This table lists longitudinal speed of sound, Fermi velocity and Debye temperature for 13 crystals of two elements. All values were calculated with LDA in GPAW.

| crystal | structure | longitudinal speed of sound (km/s) | mean Fermi velocity (×10⁵ m/s) | elastic Debye temperature (K) |
|---|---|---|---|---|
| VO2 | fluorite | 9.23 | 1.509 | 768.56 |
| HfCu | CsCl type | 3.94 | 2.763 | 215.14 |
| MnFe2 | CdI2 type | 7.90 | 3.072 | 685.13 |
| LuZn | CsCl type | 3.67 | 3.680 | 249.86 |
| LuPd3 | Cu3Au type | 4.56 | 3.925 | 312.76 |
| PtW | Pmma | 5.15 | 4.088 | 381.10 |
| VIr | P4/mmm | 5.74 | 4.650 | 428.61 |
| ScB2 | P6/mmm | 11.34 | 6.040 | 1141.03 |
| WSe3 | ReO3 type | 4.66 | 6.201 | 253.79 |
| GeC | rock salt | 7.21 | 6.923 | 642.90 |
| TiOs | CsCl type | 5.81 | 7.842 | 441.72 |
| InPd | CsCl type | 4.21 | 10.747 | 232.78 |
| HfN | rock salt | 6.18 | 11.120 | 521.64 |

- The Debye temperature ranges from 215.14 K for HfCu to 1141.03 K for ScB2.
- A higher Debye temperature tends to go with a higher longitudinal speed of sound.
- LuZn and HfCu are one exception to this. The Debye temperature of LuZn is higher (249.86 K against 215.14 K). Its longitudinal speed of sound is lower (3.67 km/s against 3.94 km/s).